Crystals of space group Pmm2: minimum direct gap, mean nearest-neighbour distance and density

We calculated the minimum direct gap, mean nearest-neighbour distance and density of 13 crystals of space group Pmm2. The method was r2SCAN, and the program was VASP 6.6.1. The mean atomic mass comes from the formula alone, not from the calculations. Some of these crystals exist only on paper. Calculations like these do not show which ones can be made.

```
crystal      minimum direct gap (eV)  mean nearest-neighbour distance (Å)  density (g/cm³)  mean atomic mass (u)
HgPbSeS                         1.19                                 2.69            6.614                 129.7
YAgTeS                          0.89                                 2.67            5.713                  89.1
AlGa3Sb2As2                     0.57                                 2.54            5.063                  78.7
GaIn3As2P2                      0.60                                 2.50            5.079                  78.2
KScTeS                          1.87                                 2.71            2.734                  60.9
BeCdSeS                         2.03                                 2.29            4.616                  58.1
CaSn2PbO6                       3.07                                 2.12            7.143                  58.1
Ba3ZrTi2O9                      2.98                                 2.12            6.012                  49.5
Al3InAsP3                       1.87                                 2.41            3.389                  45.5
TiWO5                           0.80                                 1.82            5.620                  44.5
AlGa3P3N                        0.99                                 2.21            4.069                  42.9
Sc3InN4                         1.83                                 2.14            4.595                  38.2
Si11Ge                          0.88                                 2.36            2.600                  31.8
```

In most cases, a crystal with a larger mean nearest-neighbour distance also has a higher mean atomic mass. This is a tendency, not a law. CaSn2PbO6 and Si11Ge are a counterexample. With 2.36 Å against 2.12 Å, Si11Ge has the larger mean nearest-neighbour distance. But its mean atomic mass is lower: 31.8 u, against 58.1 u for CaSn2PbO6. A further case does not fit either. For AlGa3P3N the mean nearest-neighbour distance is 2.21 Å, and for Ba3ZrTi2O9 it is 2.12 Å. The mean nearest-neighbour distance of AlGa3P3N is therefore larger. Its mean atomic mass, however, is lower: 42.9 u for AlGa3P3N and 49.5 u for Ba3ZrTi2O9. HgPbSeS and KScTeS have nearly the same mean nearest-neighbour distance: 2.69 Å and 2.71 Å. Their mean atomic mass differs clearly, 129.7 u against 60.9 u. The mean nearest-neighbour distance is largest for KScTeS (2.71 Å) and smallest for TiWO5 (1.82 Å).